A table of lattice parameter a and transverse speed of sound for crystals of the Cu3Au type that contain silver

Calculated values of lattice parameter a and transverse speed of sound for 8 crystals of the Cu3Au type that contain silver are collected in the table. All calculations used PBE and were run in VASP.

| crystal | a (Å) | transverse speed of sound (km/s) |
|---|---|---|
| Al3Ag | 4.0774 | 2.05 |
| AgPd3 | 3.9869 | 2.00 |
| CoAg3 | 4.0402 | 1.80 |
| ZnAg3 | 4.0878 | 1.70 |
| Ag3Au | 4.1442 | 1.52 |
| HfAg3 | 4.2385 | 1.47 |
| InAg3 | 4.2355 | 1.47 |
| AgAu3 | 4.1482 | 1.20 |

At the top of the transverse speed of sound scale stands Al3Ag with 2.05 km/s, at the bottom AgAu3 with 1.20 km/s. The transverse speed of sound broadly decreases as the lattice parameter a increases across the table. HfAg3 is an exception: its lattice parameter a is larger than that of AgAu3 (4.2385 Å against 4.1482 Å), yet its transverse speed of sound is higher (1.47 km/s against 1.20 km/s).